For 11 crystals that contain phosphorus, the band gaps were calculated with LDA in SIESTA and collected in the table below. Structural relaxation had been carried out earlier with a different method, HSE06. The mean atomic mass came from the formula alone and needed no calculation. Whether every one of these crystals can be made was not shown by these calculations. Some of them exist only on paper.

```
crystal	band gap (eV)	mean atomic mass (u)
Na4P3C4N (Pmm2)	1.883	21
Na4P3C4N (Fmm2)	2.508	21
KMg4As2P (P4/mmm)	1.233	40
CdGeP2 (I-42d)	0.716	62
MgSnAsP (I2_12_12_1)	0.824	62
Ca8Bi3PO2 (Amm2)	0.973	72
Ga3CuP2Te2 (P-4m2)	0.272	74
MgSnSbP (I2_12_12_1)	0.374	74
Ga6Cu2AsP3Te4 (Fmm2)	0.205	76
Ga6Cu2As3PTe4 (Fmm2)	0.000	82
MgSnBiP (I2_12_12_1)	0.000	96
```

Down the group, the band gap fell at every step: MgSnAsP 0.824 eV, MgSnSbP 0.374 eV, MgSnBiP 0.000 eV. Crystals with a higher mean atomic mass tended to have a smaller band gap. Not every crystal followed this tendency. Ca8Bi3PO2, with a mean atomic mass of 72 u, had a higher mean atomic mass than CdGeP2 (62 u), yet its band gap of 0.973 eV was larger than the 0.716 eV of CdGeP2. For the 3 crystals that contain tellurium, the mean band gap came to 0.159 eV. The remaining crystals averaged 1.064 eV.